# A look at the band gaps of crystals that contain oxygen

Using FLEUR and revPBE, I worked out the band gaps of 10 crystals that contain oxygen. The results are gathered in the table. The geometries were relaxed beforehand, using r2SCAN. No calculation lies behind the mean atomic mass. The formula fixes it.

| crystal | structure | mean atomic mass (u) | band gap (eV) |
|---|---|---|---|
| TiRu3O8 | Immm | 39.9 | 0.000 |
| TaO2 | rutile | 71.0 | 0.000 |
| Sr2TiO4 | I4/mmm | 41.0 | 2.057 |
| ZrGeO4 | Pmn2_1 | 38.0 | 2.094 |
| YNbO4 | Cmmm | 41.0 | 2.365 |
| V2Cd2O7 | C2/m | 39.9 | 2.500 |
| ZrHf2O6 | I4/mmm | 60.5 | 3.549 |
| BaSrHf2O6 | Fm-3m | 67.8 | 3.802 |
| HfO2 | rutile | 70.2 | 4.055 |
| SiO2 | rutile | 20.0 | 5.597 |

The mean atomic mass tells me little about the band gap here. The two do not seem to be related in any clear way. On average, the band gap is 3.802 eV for the 3 crystals that contain hafnium and 2.088 eV for the rest. I find TaO2 and HfO2 close in mean atomic mass (71.0 u and 70.2 u) but well apart in band gap (0.000 eV and 4.055 eV).